### Calculated values of change in volume per atom, distance to the site's neighbours and maximum gap near the Fermi level for boron-doped crystals that contain sulfur

Using the unnamed code, we computed the change in volume per atom, distance to the site's neighbours and maximum gap near the Fermi level of 14 boron-doped crystals that contain sulfur at the PBEsol level. The results are listed in the table.

```
crystal,crystal structure,defect,change in volume (%),mean distance to neighbours (Å),max. gap near the Fermi level (eV)
ZnAlPS,R3m,"B-doped, cell of 64 atoms",-1.3,2.0175,1.77
ZnCdSeS,R3m,"B-doped, cell of 32 atoms",2.5,1.9528,0.58
SrSO3,P2_1/m,"B-doped, cell of 30 atoms",-0.2,1.3706,4.56
AgCSN,C2/c,"B-doped, cell of 32 atoms",-1.6,1.2734,2.19
MgZnCd2S4,P3m1,"B-doped, cell of 32 atoms",0.7,1.9687,1.51
CuCSN,R3m,"B-doped, cell of 52 atoms",-0.3,1.2667,2.04
ZnS,P6_3mc,"B-doped, cell of 36 atoms",-1.8,1.9633,1.88
Cu2SiS3,Cc,"B-doped, cell of 36 atoms",-2.3,1.9592,1.33
MgZn4Se4S,R3m,"B-doped, cell of 30 atoms",-1.8,2.0219,0.93
MgCu2SiS4,Pmn2_1,"B-doped, cell of 32 atoms",-2.4,1.9394,1.92
BeAg2SiS4,I-4,"B-doped, cell of 40 atoms",-2.2,1.9367,2.20
Ag2GeS3,Cmc2_1,"B-doped, cell of 36 atoms",-3.6,1.9475,0.47
Cu2ZnSnS4,I-4,"B-doped, cell of 32 atoms",-5.0,1.9774,0.42
GeS2,Fdd2,"B-doped, cell of 36 atoms",-1.2,1.9187,2.09
```

Values of the distance to the site's neighbours span the interval between 1.2667 Å, found for B-doped CuCSN, and 2.0219 Å, found for B-doped MgZn4Se4S. For the majority of entries, a crystal whose maximum gap near the Fermi level is larger than that of another has a smaller distance to the site's neighbours. This trend is not without exceptions. B-doped ZnAlPS has a larger maximum gap near the Fermi level than B-doped Ag2GeS3 (1.77 eV against 0.47 eV), yet its distance to the site's neighbours is larger (2.0175 Å against 1.9475 Å). Another deviation is found when B-doped MgZnCd2S4 is compared with B-doped ZnCdSeS. The larger maximum gap near the Fermi level belongs to B-doped MgZnCd2S4 (1.51 eV, compared with 0.58 eV for B-doped ZnCdSeS), but the distance to the site's neighbours of B-doped MgZnCd2S4, 1.9687 Å, is larger than that of B-doped ZnCdSeS, 1.9528 Å. Although the maximum gap near the Fermi level is almost identical for B-doped AgCSN (2.19 eV) and B-doped BeAg2SiS4 (2.20 eV), the distance to the site's neighbours differs markedly, at 1.2734 Å and 1.9367 Å, respectively.